**Computed distance to the site's neighbours and maximum gap near the Fermi level for lutetium-doped crystals**

For 7 lutetium-doped crystals, we calculate the distance to the site's neighbours and maximum gap near the Fermi level with r2SCAN, running the calculations in the unnamed code, and collect the results in the table below.

```
crystal     crystal structure                                                             defect  mean distance to neighbours (Å)  max. gap near the Fermi level (eV)
CaMgZn4As4               P2/m                                         Lu-doped, cell of 40 atoms                            2.898                                0.39
ScZrAgSe4                Imma                                         Lu-doped, cell of 28 atoms                            2.794                                0.53
Sr2ScBiO6                 R-3                                         Lu-doped, cell of 40 atoms                            2.288                                1.96
SrTiO3                 I4/mcm                                         Lu-doped, cell of 40 atoms                            2.663                                2.65
RbLaS2                   R-3m                                         Lu-doped, cell of 28 atoms                            2.756                                2.93
CsCaH3                   R-3m  Lu-doped, −1% biaxial strain in the (111) plane, cell of 35 atoms                            2.125                                3.31
La2O3                    Ia-3                                         Lu-doped, cell of 40 atoms                            2.285                                3.66
```

Crystals with a larger maximum gap near the Fermi level mostly have a smaller distance to the site's neighbours. The trend does not hold for Lu-doped RbLaS2 and Lu-doped Sr2ScBiO6. The maximum gap near the Fermi level of Lu-doped RbLaS2 (2.93 eV) exceeds that of Lu-doped Sr2ScBiO6 (1.96 eV), while the distance to the site's neighbours of Lu-doped RbLaS2 (2.756 Å) is larger than the 2.288 Å of Lu-doped Sr2ScBiO6. Lu-doped CaMgZn4As4 has the largest distance to the site's neighbours in the table, 2.898 Å, while Lu-doped CsCaH3 has the smallest, 2.125 Å.